Calculated formation energy and mean nearest-neighbour distance for crystals of space group P-62m

I ran LAK calculations in VASP 6.6.1 for 9 crystals of space group P-62m, and the table collects the resulting formation energy and mean nearest-neighbour distance.

| crystal | formation energy (eV/atom) | mean nearest-neighbour distance (Å) |
|---|---|---|
| ScHf5 | -0.01 | 3.173 |
| ScTi5 | 0.03 | 2.943 |
| Zr6FeTe2 | -0.39 | 2.845 |
| YAlNi | -0.54 | 2.715 |
| HfRhGe | -0.87 | 2.631 |
| Al2Pd | -0.50 | 2.629 |
| HfAlNi | -0.63 | 2.575 |
| Al2Ir | -0.87 | 2.573 |
| ThCs2F6 | -4.00 | 2.500 |

I see a general tendency for the mean nearest-neighbour distance to be larger when the formation energy is higher. It is a tendency, not a law. The tendency does not hold for HfAlNi compared with HfRhGe. Although the formation energy of HfAlNi is higher (-0.63 eV/atom against -0.87 eV/atom), its mean nearest-neighbour distance, 2.575 Å, is smaller than the 2.631 Å of HfRhGe. If I sort the table by mean nearest-neighbour distance, ScHf5 comes out on top at 3.173 Å and ThCs2F6 at the bottom at 2.500 Å.